### Crystals of space group Pmn2_1: density of states near the Fermi level and maximum atomic spin moment

For 6 crystals of space group Pmn2_1, the density of states near the Fermi level and maximum atomic spin moment were calculated with PBE using Quantum ESPRESSO 7.5, and the results are collected in the table below. Structural relaxation had been carried out beforehand with PBEsol, and the resulting structures were used without further change. The column for the mean atomic mass is derived from the formula of each crystal rather than from the calculations.

| crystal | DOS within 0.2 eV of the Fermi level (states/eV per atom) | max. spin moment of an atom (μB) | mean atomic mass (u) |
|---|---|---|---|
| FeBiBr | 0.672 | 2.3 | 115 |
| FeBiI | 0.644 | 1.9 | 131 |
| VNiAs2 | 0.612 | 0.7 | 65 |
| VCoAs2 | 0.548 | 1.0 | 65 |
| FeHO2 | 0.450 | 0.8 | 22 |
| FeCuSi2 | 0.274 | 1.0 | 44 |

As a general tendency, rather than a rule, the crystals with a higher mean atomic mass are also those with a higher density of states near the Fermi level. The tendency does not hold for FeBiI and FeBiBr. The mean atomic mass is 131 u for FeBiI and 115 u for FeBiBr, but the density of states near the Fermi level of FeBiI, 0.644 states/eV per atom, is lower than the 0.672 states/eV per atom of FeBiBr. Among these crystals, the density of states near the Fermi level is highest for FeBiBr (0.672 states/eV per atom) and lowest for FeCuSi2 (0.274 states/eV per atom).